**Calculated net spin moments per atom of crystals that contain oxygen**

This table gives net spin moments per atom for 13 crystals that contain oxygen. The values are not measured. They were calculated with PBE+rVV10L, using VASP. The structures used here are not relaxed with the same method. They were relaxed earlier with PBEsol. The mean atomic mass in the table is not a result of the calculations. It follows directly from the chemical formula.

| crystal | structure | mean atomic mass (u) | net moment per atom (μB) |
|---|---|---|---|
| MoO2 | P4_2/mnm | 43 | 0.66 |
| CoSnO3 | R-3 | 45 | 0.60 |
| SrCaMn2O6 | P4/mmm | 33 | 0.60 |
| LaFeO3 | R-3c | 49 | 0.59 |
| LaFeO3 | cubic perovskite | 49 | 0.53 |
| TiMn3O6 | R3 | 31 | 0.30 |
| HfTiV2O8 | P1 | 38 | 0.17 |
| HfTiV2O8 | Cm | 38 | 0.17 |
| ZrTi2PbO6 | P4/mmm | 49 | 0.14 |
| TiV3O6 | R3 | 30 | 0.12 |
| VWO5 | Amm2 | 45 | 0.11 |
| V2CuO6 | P-1 | 29 | 0.11 |
| La2ScRuO6 | P4/mmm | 52 | 0.09 |

Knowing the net spin moment per atom of a crystal in this table does not tell us much about its mean atomic mass. The net spin moment per atom of SrCaMn2O6 is 0.60 μB and that of LaFeO3 (R-3c) is 0.59 μB, almost the same. Their mean atomic masses, 33 u and 49 u, differ clearly. Of all crystals in the table, MoO2 has the largest net spin moment per atom and La2ScRuO6 the smallest.